# Work function and density of states near the Fermi level computed for films with (100) faces

Listed below are 11 films with (100) faces together with their work function and density of states near the Fermi level. All values were obtained from HSE06 calculations performed in the unnamed plane-wave code. Before the present calculations, each structure was relaxed with r2SCAN.

| crystal | crystal structure | film | work function (eV) | DOS within 0.2 eV of the Fermi level (states/eV per atom) |
|---|---|---|---|---|
| Ba2CuO3(100) | Immm | 7.5 Å | 2.02 | 0.2 |
| AlCu3Pt4(100) | I4/mmm | 3.9 Å | 5.16 | 0.2 |
| AlAg8(100) | I4/mmm | 8.5 Å | 4.15 | 0.3 |
| La2SbTe3(100) | P4/nmm | 11.1 Å | 4.82 | 0.4 |
| In2Ag(100) | I4/mcm | 10.2 Å | 3.85 | 0.4 |
| ZrPd7As2(100) | I4/mmm | 6.1 Å | 4.36 | 0.5 |
| Zn3Ru(100) | I4/mmm | 9.3 Å | 4.35 | 0.5 |
| Cu2PS4(100) | I-42m | 13.3 Å | 6.37 | 0.6 |
| LaMg2Zn2(100) | I4/mmm | 8.6 Å | 3.26 | 0.6 |
| V8Au(100) | I4/mmm | 4.4 Å | 3.67 | 0.7 |
| YScSb(100) | P4/nmm | 6.4 Å | 3.55 | 0.9 |

These data do not suggest a clear dependence of the work function on the density of states near the Fermi level. For the 3 crystals that contain copper, the density of states near the Fermi level averages 0.3 states/eV per atom. The other crystals average 0.5 states/eV per atom.